## Calculated band gaps for crystals of space group P-43m

For 7 crystals of space group P-43m, the table gives the band gaps as calculated with G0W0@PBE in VASP 6.6.1. Before these calculations, the structures had been relaxed with another method, r2SCAN. Only the formula is needed for the mean atomic mass, so it does not depend on the calculations.

\begin{tabular}{lrr}
\hline
crystal & mean atomic mass (u) & band gap (eV) \\
\hline
Mg3BeTe4 & 74.04 & 3.51 \\
MgBe3Te4 & 70.22 & 2.95 \\
Si3SnC4 & 31.38 & 2.34 \\
Al3InAs4 & 61.93 & 1.98 \\
GaAl3As4 & 56.29 & 1.83 \\
Ga3AlAs4 & 66.98 & 1.59 \\
Si3P4 & 29.74 & 0.92 \\
\hline
\end{tabular}

On the whole, the band gap is larger where the mean atomic mass is higher. The tendency does not hold for Ga3AlAs4 and Si3SnC4: Ga3AlAs4 has the higher mean atomic mass, 66.98 u against 31.38 u, but a smaller band gap, 1.59 eV against 2.34 eV. The band gap ranges from 0.92 eV for Si3P4 to 3.51 eV for Mg3BeTe4.